## Crystals that contain sodium: band gaps

For 10 crystals that contain sodium I ran PBE calculations in FLEUR MaX-R8.1. The table shows the resulting band gaps. I took the crystal structures from an earlier relaxation with LDA and did not relax them again. The average atomic mass is fixed by the formula, so it doesn't depend on the calculations.

| crystal | band gap (eV) | mean atomic mass (u) |
|---|---|---|
| NaF (rock salt) | 6.72 | 20.99 |
| Na3LiS4 (P-3m1) | 1.32 | 25.52 |
| NaTaO3 (cubic perovskite) | 2.43 | 50.39 |
| NaBiF4 (R-3m) | 4.60 | 51.33 |
| Na2ICl (R-3m) | 3.32 | 52.08 |
| NaSmS2 (R-3m) | 0.00 | 59.37 |
| NaGdS2 (R-3m) | 1.86 | 61.09 |
| Na4HgRh2Si (R3m) | 0.00 | 65.81 |
| NaTaSeS (P-6m2) | 0.56 | 78.74 |
| Na2Zn3Te4 (P-43m) | 1.16 | 83.61 |

- Taking only the 4 crystals that contain sulfur, the average band gap is 0.94 eV. The remaining crystals average 3.04 eV.
- Crystals with a higher mean atomic mass mostly have a smaller band gap, though not in every case.
- One case that doesn't fit is Na2ICl compared with Na3LiS4. The mean atomic mass of Na2ICl is 52.08 u and that of Na3LiS4 is 25.52 u, but the band gap of Na2ICl (3.32 eV) is larger than the 1.32 eV of Na3LiS4.

With PBE, calculated band gaps usually come out below the measured values.